The table lists the calculated longitudinal speed of sound, transverse speed of sound and formation energy of 13 crystals that contain manganese, obtained with SevenNet-0 in SevenNet.

| crystal | structure | longitudinal speed of sound (km/s) | transverse speed of sound (km/s) | formation energy (eV/atom) |
|---|---|---|---|---|
| CsMnH3 | cubic perovskite | 4.249 | 2.60 | 0.08 |
| MnNiAs | half-Heusler | 4.177 | 1.96 | -0.22 |
| MnNi2Pt | P2/m | 4.439 | 2.11 | -0.13 |
| Ti3Mn4Mo | Fmmm | 6.122 | 2.88 | -0.34 |
| MnFe2Ni5 | Pmmm | 4.976 | 2.44 | 0.01 |
| MnCo2Pd5 | Cmmm | 4.084 | 1.89 | 0.02 |
| MnCoNi5Pt | Pmmm | 5.006 | 2.32 | -0.03 |
| Ti4V4Mn4FeCo3 | I4mm | 6.340 | 2.42 | -0.34 |
| Ti2V2Mn2FeCo | P4mm | 5.954 | 2.07 | -0.33 |
| VMnAlCo | F-43m | 5.591 | 1.97 | -0.39 |
| MnCoNiPt | Pmm2 | 4.308 | 2.24 | -0.07 |
| MnFe3CoNiPt2 | Amm2 | 3.482 | 1.92 | -0.06 |
| ZrNb2Mn8Al | P3m1 | 5.321 | 1.93 | -0.19 |

Among these crystals the formation energy is highest for CsMnH3 (0.08 eV/atom) and lowest for VMnAlCo (-0.39 eV/atom). In most cases the formation energy is lower where the longitudinal speed of sound is higher.

Although the longitudinal speed of sound of MnCoNi5Pt is higher than that of MnNiAs (5.006 km/s against 4.177 km/s), its formation energy is higher (-0.03 eV/atom against -0.22 eV/atom). The comparison of CsMnH3 with MnFe3CoNiPt2 also runs counter to the tendency. The longitudinal speed of sound of CsMnH3 is higher (4.249 km/s against 3.482 km/s), while its formation energy (0.08 eV/atom) is higher than that of MnFe3CoNiPt2 (-0.06 eV/atom). The 3 crystals that contain vanadium have a mean formation energy of -0.35 eV/atom, the others one of -0.09 eV/atom.